For 8 crystals of space group R-3m, the table gives density, transverse speed of sound and elastic constant C13 as calculated with PBEsol+D3 in SIESTA 5.4.2. Mean atomic masses are taken from the formula and are not results of the calculations.

```
crystal,density (g/cm³),transverse speed of sound (km/s),C13 (GPa),mean atomic mass (u)
Ca2AsCl,3.16,2.8,25.80,47.63
Ca2AsBr,3.68,2.6,26.56,58.75
LiInS2,4.26,3.1,28.27,46.47
SrMgSe2,4.58,2.7,36.63,67.47
NaAgBr2,5.07,1.6,29.55,72.67
AlCuO2,5.19,3.7,88.37,30.63
MgGeN2,5.46,5.4,47.11,31.24
LiInO2,5.91,3.0,44.06,38.44
```

Of the crystals in the table, AlCuO2 has the highest elastic constant C13, 88.37 GPa, and Ca2AsCl the lowest elastic constant C13, 25.80 GPa. In most cases, the density is higher where the elastic constant C13 is higher. Compare AlCuO2 with LiInO2: AlCuO2 has the higher elastic constant C13, 88.37 GPa against 44.06 GPa, and still its density (5.19 g/cm³) is lower than that of LiInO2 (5.91 g/cm³).